### Table of basal-plane product of resistivity and mean free path and maximum zone-centre phonon frequency without LO shift for crystals of space group I4/mmm

For 12 crystals of space group I4/mmm, the basal-plane product of resistivity and mean free path and maximum zone-centre phonon frequency without LO shift were calculated with PBE, using VASP, and are given below.

| crystal | basal-plane product of resistivity and mean free path (×10⁻¹⁶ Ω m²) | max. phonon at Γ, no LO shift (cm⁻¹) |
|---|---|---|
| Hf2Pd | 12.384 | 167.3 |
| Ni2Pt | 4.699 | 245.7 |
| MoGe2 | 52.862 | 255.5 |
| TiGa3 | 14.129 | 260.6 |
| FeCo2 | 5.895 | 262.0 |
| TiTaAl2 | 10.665 | 313.7 |
| LaPd2Si2 | 15.598 | 359.1 |
| Al3Ni | 7.171 | 366.1 |
| LaCu2Si2 | 16.694 | 369.4 |
| HfTi2N3 | 6.128 | 597.4 |
| HfTa2C3 | 9.561 | 638.1 |
| Sc2Si2B | 22.629 | 916.0 |

Within this table, no clear connection was found between the basal-plane product of resistivity and mean free path of a crystal and its maximum zone-centre phonon frequency without LO shift.